## Results for crystals that contain oxygen: volume per atom, band gap and density

The table below lists the volume per atom, band gap and density of 14 crystals that contain oxygen, which I calculated with r2SCAN+rVV10 in VASP. The mean atomic mass in the table is not a result of the calculations. It follows directly from the formula.

| crystal | structure | volume per atom (Å³) | mean atomic mass (u) | band gap (eV) | density (g/cm³) |
|---|---|---|---|---|---|
| Na8S3O | Pm-3m | 20.2 | 25 | 2.675 | 2.0 |
| MgH2O2 | P-3m1 | 7.7 | 12 | 5.276 | 2.5 |
| NaMgBO3 | C2/c | 9.7 | 18 | 4.680 | 3.0 |
| CuCNO | Cm | 12.4 | 26 | 2.507 | 3.5 |
| CaSnO3 | R-3 | 13.3 | 41 | 3.752 | 5.2 |
| SnO | Pmn2_1 | 18.9 | 67 | 1.632 | 5.9 |
| NbSn2BiO6 | R3 | 17.5 | 64 | 2.024 | 6.0 |
| ZrSnO4 | Cmmm | 12.5 | 46 | 2.808 | 6.1 |
| LaYO3 | P3m1 | 14.9 | 55 | 4.442 | 6.2 |
| Ba2NiMoO6 | Fm-3m | 12.9 | 53 | 2.088 | 6.8 |
| ZrSn3O8 | R-3 | 11.2 | 48 | 2.960 | 7.1 |
| La2FeBiO6 | R-3 | 14.3 | 64 | 0.679 | 7.4 |
| SnPbO2 | Pma2 | 18.3 | 89 | 1.783 | 8.1 |
| LiHg3O2 | R-3m | 19.4 | 107 | 0.000 | 9.1 |

On the whole, crystals with a higher mean atomic mass have a smaller band gap, though the rule is not strict. Not every pair fits. For LaYO3 and CuCNO the mean atomic mass is 55 u and 26 u, the band gap 4.442 eV and 2.507 eV, so LaYO3 has the larger band gap in spite of its higher mean atomic mass. If we sort the table by band gap, LiHg3O2 comes at one end with 0.000 eV and MgH2O2 at the other with 5.276 eV.